Table of density, lattice parameter a and band gap, calculated with AM05 in Quantum ESPRESSO, covering 10 crystals with the half-Heusler structure.

```
crystal  density (g/cm³)   a (Å)  band gap (eV)
PbClF               6.22  6.5366            3.8
ZnHgAs              8.60  6.4084            0.0
ZnHgP               8.22  6.2131            0.0
ZrPdSi              6.84  6.0304            0.8
HfPdSi              9.57  6.0108            0.7
ZnAgP               6.63  5.8932            0.0
LiZnAs              4.80  5.8832            0.7
TiPdSi              6.18  5.8078            0.8
SrHF                3.67  5.7973            4.5
LiZnP               3.76  5.6727            1.2
```

On the whole, crystals with a higher density have a smaller band gap, though not without exception. The trend fails for HfPdSi and ZnAgP. Although the density of HfPdSi is higher (9.57 g/cm³, against 6.63 g/cm³), its band gap is larger, at 0.7 eV against 0.0 eV. Averaged over the 5 crystals that contain zinc, the band gap is 0.4 eV. The remaining crystals average 2.1 eV. Measured band gaps are usually larger than those from AM05.